Calculated band gaps of crystals with the rutile structure

Listed below are the calculated band gaps of 7 crystals with the rutile structure. The calculations were done with revPBE in FLEUR. Before these calculations, the structures were relaxed with a different method, PBE. The column with the mean atomic mass contains no calculated values. These follow from the formula of each crystal.

```
crystal  band gap (eV)  mean atomic mass (u)
SiO2               5.1                  20.0
MgF2               7.1                  20.8
CaF2               7.1                  26.0
ZnF2               3.7                  34.5
PdO2               0.0                  46.1
HfO2               4.0                  70.2
WO2                0.0                  71.9
```

The 4 crystals that contain oxygen have a mean band gap of 2.3 eV, compared with 6.0 eV for the remaining crystals. Looking down the table, one sees that the mean atomic mass mostly runs opposite to the band gap: crystals with a larger band gap usually have a lower mean atomic mass. A comparison of CaF2 with SiO2 runs against this tendency: CaF2 has a larger band gap (7.1 eV against 5.1 eV), and yet its mean atomic mass, 26.0 u, is higher than the 20.0 u of SiO2.